## Maximum zone-centre phonon frequency without LO shift, Young's modulus, mean nearest-neighbour distance and minimum optical phonon frequency in a set of crystals of three elements

The table lists 9 crystals of three elements. For each, it gives the maximum zone-centre phonon frequency without LO shift, Young's modulus, mean nearest-neighbour distance and minimum optical phonon frequency. All values were calculated with PBEsol in VASP 6.6.1.

| crystal | max. phonon at Γ, no LO shift (cm⁻¹) | Young's modulus (GPa) | mean nearest-neighbour distance (Å) | min. optical phonon at Γ (cm⁻¹) |
|---|---|---|---|---|
| K4PdPt (R-3m) | 119.94 | 17.99 | 3.25 | 37.3 |
| BaMg2Si2 (I4/mmm) | 363.86 | 97.93 | 2.77 | 111.2 |
| CsAu3S2 (P-3m1) | 340.72 | 14.44 | 2.55 | 41.3 |
| TiIrAs (half-Heusler) | 255.95 | 177.94 | 2.54 | 205.1 |
| CaPbO3 (R-3) | 535.12 | 120.97 | 2.19 | 100.6 |
| OsSnO (Pmn2_1) | 566.50 | 106.77 | 2.11 | 68.0 |
| MgFeF4 (Cmmm) | 507.96 | 94.74 | 1.99 | −75.9 |
| MgZnO2 (Cmmm) | 589.57 | 90.90 | 1.95 | 62.9 |
| ZnSO4 (I-4) | 1063.95 | 27.85 | 1.56 | 100.0 |

A higher maximum zone-centre phonon frequency without LO shift mostly goes with a smaller mean nearest-neighbour distance. The link is not strict. BaMg2Si2 and TiIrAs break this trend. BaMg2Si2 has the higher maximum zone-centre phonon frequency without LO shift of the two, 363.86 cm⁻¹ against 255.95 cm⁻¹. Yet its mean nearest-neighbour distance is larger: 2.77 Å against 2.54 Å. Among these crystals, K4PdPt has the largest mean nearest-neighbour distance. ZnSO4 has the smallest one. This table has a convention worth knowing. Imaginary frequencies appear as negative values. When one shows up, the structure is not stable in this form.